### Point defects in crystals that contain nickel: substitution energy, density of states near the Fermi level and distance to the site's neighbours

The table lists 7 point defects in crystals that contain nickel together with their substitution energy, density of states near the Fermi level and distance to the site's neighbours, as calculated with PBE in the unnamed plane-wave code.

| crystal | crystal structure | defect | substitution energy (eV) | DOS within 0.4 eV of the Fermi level (states/eV per atom) | mean distance to neighbours (Å) |
|---|---|---|---|---|---|
| AlNi | R-3m | Pd-doped, +1.6% biaxial strain in the (0001) plane, cell of 32 atoms | -0.5 | 0.50 | 2.695 |
| NiSi | Pnma | Ge-doped, cell of 32 atoms | 0.5 | 0.29 | 2.488 |
| TiCoNiSi6 | P3m1 | Fe-doped, cell of 36 atoms | 0.4 | 0.32 | 2.303 |
| GaNi | CsCl type | Cu-doped, cell of 32 atoms | 0.7 | 0.45 | 2.568 |
| FeNi2 | I4/mmm | Ru-doped, cell of 27 atoms | 0.7 | 1.07 | 2.532 |
| Ni2PdPtSi4 | Pm | Co-doped, cell of 32 atoms | 0.1 | 0.30 | 2.511 |
| Ni2AuSn | P4/mmm | Cd-doped, cell of 32 atoms | 0.1 | 0.57 | 2.808 |

None of the other crystals reaches the density of states near the Fermi level of Ru-doped FeNi2, which is 1.07 states/eV per atom, and none goes below that of Ge-doped NiSi, which is 0.29 states/eV per atom. As a rough rule here, the higher the density of states near the Fermi level, the larger the distance to the site's neighbours. Compare Ru-doped FeNi2 with Pd-doped AlNi. The density of states near the Fermi level is higher for Ru-doped FeNi2 (1.07 states/eV per atom against 0.50 states/eV per atom), but the distance to the site's neighbours of Ru-doped FeNi2 is smaller (2.532 Å against 2.695 Å). The mean density of states near the Fermi level is 0.30 states/eV per atom among the 3 crystals that contain silicon and 0.65 states/eV per atom among those that don't. The defects are neutral, and their energies are for atoms exchanged with the pure elements.